We calculated the electron affinity, ionisation energy and band gap of 12 films that contain gallium with HSE06@PBE, using GPAW 26.7.0, and collected the results in the table. Before these calculations, the structures had been relaxed with a different method, r2SCAN.

```
crystal          crystal structure    film  electron affinity (eV)  ionisation energy (eV)  band gap (eV)
AlGa3P2N2(010)                  Cm   3.5 Å                   3.001                    6.42           3.42
SrGaSiH(11-20)                P3m1   8.4 Å                   3.142                    4.21           1.07
GaAlN2(11-20)                 P3m1   7.9 Å                   3.144                    6.53           3.38
Al2GaSb2As(100)               Imm2   4.3 Å                   3.407                    5.58           2.17
GaAlAs2(010)                    Cm   4.0 Å                   3.411                    6.04           2.63
Ga5As2P3(100)                   C2  17.5 Å                   3.413                    5.09           1.67
AlGa2As3(010)               Cmc2_1   6.9 Å                   3.425                    5.50           2.07
Ga2InP3(110)                Cmc2_1  11.6 Å                   3.554                    5.80           2.24
GaAs(110)              zinc blende   8.0 Å                   3.669                    5.32           1.65
GaAlSb2(010)                Pmc2_1   7.5 Å                   3.683                    5.00           1.32
GaP(110)               zinc blende   7.7 Å                   3.883                    5.81           1.93
AlGaS3(001)                   C2/m  20.3 Å                   4.584                    7.23           2.65
```

As a rule, the higher the ionisation energy, the larger the band gap, though not without exceptions. An exception is GaP(110): its ionisation energy is higher than that of Al2GaSb2As(100) (5.81 eV against 5.58 eV), yet its band gap is smaller (1.93 eV against 2.17 eV). The same happens with AlGaS3(001) and AlGa3P2N2(010): the ionisation energy of AlGaS3(001) is higher (7.23 eV against 6.42 eV), but its band gap of 2.65 eV is smaller than the 3.42 eV of AlGa3P2N2(010). Among these crystals, SrGaSiH(11-20) has the smallest band gap (1.07 eV) and AlGa3P2N2(010) the largest (3.42 eV).